**Computed effective electron mass, band gap and effective hole mass for crystals of four elements**

Calculation setup: optB88-vdW, code CP2K 2026.2. The table gives effective electron mass, band gap and effective hole mass for 10 crystals of four elements. Before these calculations, all crystal structures were relaxed with PBEsol. The average atomic mass column is taken from the chemical formula, not computed.

```
crystal       structure  mean atomic mass (u)  electron mass (mₑ)  band gap (eV)  hole mass (mₑ)
SrSc2HfO6          Imm2                    45               1.411           3.90           1.212
Li6HS2Br             C2                    19               0.489           3.43           1.376
Mg2GeSnN4            Pc                    37               0.215           2.06           0.559
Cs2Pb2Br3Cl3      P-4m2                   103               0.226           1.73           0.158
LaTa2AgO7         I-4m2                    66               0.505           1.31           4.016
MgAg2SiS4            P1                    50               0.222           1.25           0.643
YSc2InN4           R-3m                    44               0.400           0.75           0.416
YSc3InN5           Imm2                    41               0.311           0.61           0.466
Cs2AgAuCl6       I4/mmm                    78               0.293           0.51           0.360
ZnCd3HgTe5           P1                   124               0.039           0.42           0.103
```

As a rule, effective hole mass and effective electron mass go up together here: a larger effective hole mass mostly comes with a larger effective electron mass. Mg2GeSnN4 and Cs2AgAuCl6 do not fit the tendency. The effective hole mass of Mg2GeSnN4 is larger (0.559 mₑ against 0.360 mₑ), while its effective electron mass is smaller (0.215 mₑ against 0.293 mₑ). Another case of this kind concerns MgAg2SiS4 and YSc2InN4. Of the two, MgAg2SiS4 has the larger effective hole mass, 0.643 mₑ as opposed to 0.416 mₑ, whereas its effective electron mass is smaller: 0.222 mₑ against 0.400 mₑ for YSc2InN4. Mean effective electron mass: 0.707 mₑ for the 3 crystals that contain scandium, 0.284 mₑ for the remaining ones. Effective electron mass ranges from 0.039 mₑ for ZnCd3HgTe5 to 1.411 mₑ for SrSc2HfO6.